Table of band gaps for crystals that contain sulfur

The following table collects the calculated band gaps of 15 crystals that contain sulfur. The calculations were carried out in SIESTA 5.4.2 at the vdW-DF level. The crystal structures had previously been relaxed with PBE. The column of mean atomic masses does not derive from the calculations. It follows from the composition given by the formula.

\begin{tabular}{lrrr}
\hline
crystal & structure & band gap (eV) & mean atomic mass (u) \\
\hline
LaScTa2S8 & Cm & 0.78 & 66.9 \\
LaLuTa2S8 & Cm & 0.47 & 77.7 \\
LaYTa2S8 & Cm & 0.32 & 70.5 \\
Sn2SeS & Pmn2\_1 & 0.87 & 87.1 \\
MgZn2CdSe2S2 & Cmm2 & 1.69 & 61.2 \\
SnPb4SeS4 & I4mm & 0.55 & 115.5 \\
LaTa2AlS8 & Cm & 0.96 & 65.4 \\
AgGaS2 & I-42d & 1.11 & 60.4 \\
Hf4CS2N & P-3m1 & 0.00 & 100.5 \\
Hf4CS2N & P-31m & 0.00 & 100.5 \\
AgBiS & Pnma & 0.00 & 116.3 \\
MgZn2CdS4 & P-42m & 2.25 & 49.5 \\
MgZn2CdSe2S2 & P-42m & 1.72 & 61.2 \\
Hf4CS2N & P312 & 0.00 & 100.5 \\
La2PbS4 & I-42d & 2.21 & 87.6 \\
\hline
\end{tabular}

Crystals with a larger band gap tend to have a lower mean atomic mass. An exception is La2PbS4 compared with LaScTa2S8. Although La2PbS4 has the larger band gap, 2.21 eV against 0.78 eV, its mean atomic mass of 87.6 u is higher than the 66.9 u of LaScTa2S8.